## Calculated Young's modulus and effective electron mass of crystals of three elements

For 10 crystals of three elements, the Young's modulus and effective electron mass were calculated with PW91. The program used was SIESTA. The table below shows the results.

```
crystal,structure,Young's modulus (GPa),electron mass (mₑ)
ScAlO3,R3c,256,3.4
AlInO3,R-3c,243,0.3
Al3P2N,I-4m2,141,0.2
LiBiTe2,R-3m,49,0.2
NaLiS,half-Heusler,37,0.3
CaGa2Se4,I-4,34,0.2
Na3BrCl2,P-6m2,24,0.4
Na3CuCl4,P-43m,8,0.4
Na3CuI4,P-43m,6,0.3
Na3CuBr4,P-43m,3,0.4
```

Knowing the Young's modulus of a crystal in this table does not tell us much about its effective electron mass. The series Na3CuCl4 8 GPa, Na3CuBr4 3 GPa, Na3CuI4 6 GPa differs in one element only, which moves down a group of the periodic table. Along the series the Young's modulus goes up at some steps and down at others.